Computed density and volume per atom for a set of crystals that contain chromium

Calculations with r2SCAN in the unnamed code supply the density and volume per atom of the 8 crystals that contain chromium shown below. Whether each of these crystals can actually be prepared is not established by such calculations. Some are known only as theoretical structures.

```
crystal    structure  density (g/cm³)  volume per atom (Å³)
NaCrS2          R-3m             3.23                 17.86
CrRu3N4        P-6m2             9.17                  9.31
Hf2TiCrN4       P2/m            10.19                 10.45
TiNbCr2O8       Cmmm             4.98                 10.36
Nb2Cr2CN        P4mm             7.73                 11.31
Cr2Tl         I4/mmm            11.46                 14.90
NbCrMo          Imma             8.62                 15.46
CrSi           P2_13             5.62                 11.83
```

For the crystals listed, knowledge of the volume per atom gives little indication of the density. Density is obtained as the mean atomic mass over the volume per atom. If the mass is given in u and the volume in Å³, the quotient is multiplied by 1.6605 to yield g/cm³.

A similar volume per atom, 10.45 Å³ for Hf2TiCrN4 and 10.36 Å³ for TiNbCr2O8, is accompanied here by a distinct difference in density, 10.19 g/cm³ as compared with 4.98 g/cm³. Of the crystals in the table, NaCrS2 has the largest volume per atom, at 17.86 Å³, and CrRu3N4 the smallest, at 9.31 Å³.